## Calculated elastic constant C11 and elastic constant C12 of crystals of space group P-3m1

Listed here are elastic constant C11 and elastic constant C12 for 11 crystals of space group P-3m1. The values were obtained from calculations with SevenNet-0 in SevenNet 0.13.0.

```
crystal	C11 (GPa)	C12 (GPa)
Li2PtC2	46.90	29.2
AgAu5Sn6	71.36	65.2
MgMn2F6	123.53	73.9
AlGaCu2O4	237.32	86.6
AlCoRh2	131.31	116.2
TaNbP2	206.67	116.3
Sc2InN3	306.71	123.2
Ni2RuSi6	163.54	141.1
Hf3Mo3C2N4	321.12	159.2
Sc2GaInO6	238.81	196.9
NiRu2	436.04	372.3
```

Of the listed crystals, NiRu2 has the highest elastic constant C11, at 436.04 GPa, and Li2PtC2 the lowest, at 46.90 GPa. In general, the elastic constant C12 is higher where the elastic constant C11 is higher. Not all crystals follow this pattern. For AlGaCu2O4, the elastic constant C11 is 237.32 GPa and thus higher than the 163.54 GPa of Ni2RuSi6, while the elastic constant C12 of AlGaCu2O4 (86.6 GPa) is lower than that of Ni2RuSi6 (141.1 GPa).